## Density and lattice parameter a of crystals of space group P-43m that contain antimony

Using UPET 0.3.1 with PET-MAD-S 1.6, I calculated the density and lattice parameter a of 12 crystals of space group P-43m that contain antimony, as listed below. The mean atomic mass did not need a calculation and simply followed from the chemical formula.

```
crystal    mean atomic mass (u)  density (g/cm³)  a (Å)
Ga4SbP3                   61.70             4.61  5.624
Al4SbP3                   40.33             2.96  5.654
Ga4Sb3N                   82.27             5.81  5.730
Ga4Sb3As                  89.89             5.46  6.023
Al4Sb3As                  68.52             4.09  6.059
In4SbAs3                 100.73             5.58  6.212
Ga4Bi3Sb                 128.45             6.81  6.306
In4Sb3P                  106.94             5.47  6.379
In4Sb3As                 112.44             5.62  6.430
Sc2Hg3Sb4                130.97             6.72  6.628
NaLuRhSb                 105.66             8.45  6.926
Y4Sb2Te3                 109.10             4.52  7.121
```

There was a general tendency for a higher mean atomic mass to go with a larger lattice parameter a. This did not hold for Ga4Bi3Sb compared with NaLuRhSb. With a higher mean atomic mass of 128.45 u against 105.66 u, Ga4Bi3Sb still had a smaller lattice parameter a, 6.306 Å against 6.926 Å. Of all the crystals in the table, Y4Sb2Te3 came out with the largest lattice parameter a, 7.121 Å, while Ga4SbP3 came out with the smallest lattice parameter a, 5.624 Å.